**Formation energy, net spin moment per atom and volume per atom of crystals that contain thallium**

Calculated values (PBE+U, VASP) of the formation energy, net spin moment per atom and volume per atom are listed for 11 crystals that contain thallium. Mean atomic mass: taken from the formula, not from the calculations.

| crystal | formation energy (eV/atom) | mean atomic mass (u) | net moment per atom (μB) | volume per atom (Å³) |
|---|---|---|---|---|
| Cr3TlF10 (Fm-3m) | -2.489 | 39 | 0.643 | 11.59 |
| K2CrTlF6 (Fm-3m) | -2.862 | 45 | 0.300 | 18.99 |
| V2TlO5 (Pmn2_1) | -2.182 | 48 | 0.125 | 16.49 |
| TlNi2PbF9 (C2/c) | -2.326 | 54 | 0.000 | 14.02 |
| CrTl2CoF7 (Imma) | -2.498 | 59 | 0.273 | 16.26 |
| Tl2Fe2F7 (Imma) | -2.445 | 59 | 0.091 | 16.44 |
| NaMnTlO2 (P2_1/c) | -1.424 | 63 | 0.000 | 16.32 |
| ScV2Tl3O8 (P-3m1) | -2.161 | 63 | 0.000 | 16.26 |
| RbTl2CoO3 (Pmmn) | -1.145 | 86 | 0.000 | 24.61 |
| GdTl6Fe6 (Immm) | 0.285 | 132 | 0.527 | 18.77 |
| Eu7Tl3C2 (Cmmm) | 0.009 | 142 | 4.248 | 30.28 |

There is no clear relation between the volume per atom and the net spin moment per atom of these crystals.